## Table of minimum direct gap, effective hole mass, electron affinity and energy above the bulk for single layers that contain iodine

The table below gives the minimum direct gap, effective hole mass, electron affinity and energy above the bulk of 8 single layers that contain iodine, calculated with r2SCAN+D3(BJ) in VASP 6.6.1.

```json
[
  {"crystal": "ZrIN", "minimum direct gap (eV)": 1.77, "hole mass (mₑ)": 0.33, "electron affinity (eV)": 4.4, "energy above the bulk (J/m²)": 0.25},
  {"crystal": "MgZnI4", "minimum direct gap (eV)": 2.80, "hole mass (mₑ)": 0.52, "electron affinity (eV)": 4.0, "energy above the bulk (J/m²)": 0.20},
  {"crystal": "SbI3", "minimum direct gap (eV)": 2.55, "hole mass (mₑ)": 1.37, "electron affinity (eV)": 3.9, "energy above the bulk (J/m²)": 0.18},
  {"crystal": "BiI3", "minimum direct gap (eV)": 3.06, "hole mass (mₑ)": 1.56, "electron affinity (eV)": 3.8, "energy above the bulk (J/m²)": 0.17},
  {"crystal": "CdI2", "minimum direct gap (eV)": 3.12, "hole mass (mₑ)": 0.76, "electron affinity (eV)": 3.7, "energy above the bulk (J/m²)": 0.19},
  {"crystal": "PbI2", "minimum direct gap (eV)": 3.31, "hole mass (mₑ)": 1.21, "electron affinity (eV)": 3.7, "energy above the bulk (J/m²)": 0.16},
  {"crystal": "MgI2", "minimum direct gap (eV)": 4.73, "hole mass (mₑ)": 0.62, "electron affinity (eV)": 2.5, "energy above the bulk (J/m²)": 0.19},
  {"crystal": "CuI", "minimum direct gap (eV)": 2.64, "hole mass (mₑ)": 0.57, "electron affinity (eV)": 2.3, "energy above the bulk (J/m²)": 0.29}
]
```

Compare effective hole mass and energy above the bulk and you find that the larger the effective hole mass, the lower the energy above the bulk, in most but not all cases. The tendency does not hold everywhere. Take SbI3 and PbI2: SbI3 has the larger effective hole mass, 1.37 mₑ against 1.21 mₑ, but its energy above the bulk of 0.18 J/m² is higher than the 0.16 J/m² of PbI2. The largest effective hole mass in the table belongs to BiI3, at 1.56 mₑ, and the smallest to ZrIN, at 0.33 mₑ.